## Antimony-doped crystals and their calculated change in volume per atom, substitution energy and distance to the site's neighbours

For 8 antimony-doped crystals, the change in volume per atom, substitution energy and distance to the site's neighbours given here were obtained from PBE+D3(BJ) calculations carried out with the unnamed code.

| crystal | crystal structure | defect | change in volume (%) | substitution energy (eV) | mean distance to neighbours (Å) |
|---|---|---|---|---|---|
| PdBi2 | I4/mmm | Sb-doped, −1.2% biaxial strain in the (001) plane, cell of 27 atoms | -0.40 | 0.0 | 3.33 |
| Sn4Se3S5 | Cm | Sb-doped, cell of 24 atoms | 0.60 | 1.7 | 2.99 |
| InSe | P6_3/mmc | Sb-doped, cell of 32 atoms | 1.03 | 1.9 | 2.77 |
| WS2 | P6_3/mmc | Sb-doped, +2.4% biaxial strain in the (0001) plane, cell of 24 atoms | 1.39 | 2.7 | 2.76 |
| Mo4Se3S5 | P3m1 | Sb-doped, cell of 36 atoms | 0.95 | 2.3 | 2.74 |
| NbWSe4 | P-6m2 | Sb-doped, cell of 24 atoms | 4.20 | 3.6 | 2.71 |
| GaIn3Te2Se2 | P3m1 | Sb-doped, cell of 32 atoms | 0.53 | 1.1 | 2.67 |
| PtSeS | C2/m | Sb-doped, cell of 36 atoms | 0.85 | 0.1 | 2.65 |

There is a general tendency for the change in volume per atom to be larger in crystals whose substitution energy is higher. Sb-doped Sn4Se3S5 and Sb-doped PtSeS go against this: Sb-doped Sn4Se3S5 has the higher substitution energy of the two (1.7 eV against 0.1 eV), yet its change in volume per atom is smaller (0.60 % against 0.85 %).